Here we have 13 crystals that contain zinc, and for each one the elastic constant C33, minimum optical phonon frequency and elastic constant C12 were calculated with PET-MAD-S 1.6, using UPET 0.3.1.

```
crystal      structure  C33 (GPa)  min. optical phonon at Γ (cm⁻¹)  C12 (GPa)
ZnPb3Te4          R-3m       68.5                              −37       45.0
Zn7Se3S4           R3m      128.0                               33       46.3
LuZnAgP2          P3m1      151.7                               74       71.8
Zn4CdTeSe4         R3m      106.3                               27       34.8
ZnCu6             R-3m      232.2                               48       87.2
MgZn3Te2Se2       P3m1       97.8                               35       32.3
ZrZn2AuPd4        R-3m      201.3                               41      130.3
Zn2HgSn3P6       P-4m2       97.7                               38       28.5
ZnHg4S5          I-4m2       75.4                               20       36.4
Zn3CdS4           P3m1      134.1                               38       52.5
ZnSnAs2           P3m1      113.0                               48       41.6
MgZn3Se4         I-42m       79.2                               77       45.7
Zn5Cd2Te7          R3m       86.7                               20       31.0
```

The elastic constant C12 and the elastic constant C33 go the same way on the whole, in that the higher the one, the higher the other, as a rule rather than without fail. An exception is ZnPb3Te4: its elastic constant C12 is higher than that of MgZn3Te2Se2 (45.0 GPa against 32.3 GPa), yet its elastic constant C33 is lower (68.5 GPa against 97.8 GPa).

The phonon frequencies here follow a convention worth spelling out: a negative value marks an imaginary frequency, and an imaginary frequency says the structure can't stay stable in this form.